The density, longitudinal speed of sound and transverse speed of sound of crystals that contain nickel

Using PET-OMat-S in UPET, we calculated the density, longitudinal speed of sound and transverse speed of sound of 16 crystals that contain nickel, and the results are collected in the table below. The mean atomic mass needs no calculation of this kind, as it follows from the formula alone.

| crystal | mean atomic mass (u) | density (g/cm³) | longitudinal speed of sound (km/s) | transverse speed of sound (km/s) |
|---|---|---|---|---|
| Ta8Ni3Pt (I4_122) | 151.56 | 15.6 | 4.52 | 2.3 |
| FeCoNiPt (P2/m) | 92.14 | 12.3 | 5.05 | 2.7 |
| NiCuPdSn (Pmm2) | 86.84 | 9.8 | 4.38 | 1.9 |
| Ti2TaNiPd2Ge3 (Amm2) | 85.12 | 9.2 | 5.06 | 2.5 |
| CoNiRu2 (P-6m2) | 79.94 | 10.7 | 6.00 | 3.3 |
| TaCo4Ni2Mo (Amm2) | 78.75 | 11.1 | 5.82 | 3.2 |
| Ni3Cu3Sn2 (Pmm2) | 75.52 | 9.2 | 4.59 | 2.2 |
| AlNiRhRu (F-43m) | 72.41 | 9.2 | 5.84 | 3.0 |
| Al6NiRh2Ru3 (Cmmm) | 60.80 | 7.6 | 6.49 | 3.7 |
| CoNi2 (P-3m1) | 58.77 | 9.1 | 5.99 | 3.3 |
| TiAlNi6 (Pmm2) | 53.38 | 7.7 | 5.93 | 2.9 |
| NbAl2Ni (I-4m2) | 51.39 | 5.8 | 5.84 | 2.8 |
| FeCo2NiB2 (Fmm2) | 42.34 | 8.0 | 6.92 | 3.6 |
| Ti7NiSi8 (Pm) | 38.65 | 4.4 | 7.36 | 4.0 |
| Al6NiCu2 (P-3m1) | 38.63 | 4.1 | 6.06 | 3.1 |
| Mn2NiO3 (P-3m1) | 36.09 | 5.6 | 6.78 | 3.7 |

- As a loose trend, the longitudinal speed of sound is higher in those crystals whose transverse speed of sound is higher.
- The comparison of TaCo4Ni2Mo with TiAlNi6 goes against the trend. With 3.2 km/s to 2.9 km/s, TaCo4Ni2Mo has the higher transverse speed of sound, but with 5.82 km/s to 5.93 km/s, its longitudinal speed of sound is the lower of the two.
- A mean transverse speed of sound of 2.4 km/s for the 3 crystals that contain copper compares with 3.2 km/s for all the others.
- Ti7NiSi8 has the highest transverse speed of sound in the table, 4.0 km/s, and NiCuPdSn the lowest transverse speed of sound, 1.9 km/s.

Whether all of these crystals can be made is a question that calculations of this sort leave open. Some have never existed outside a computer.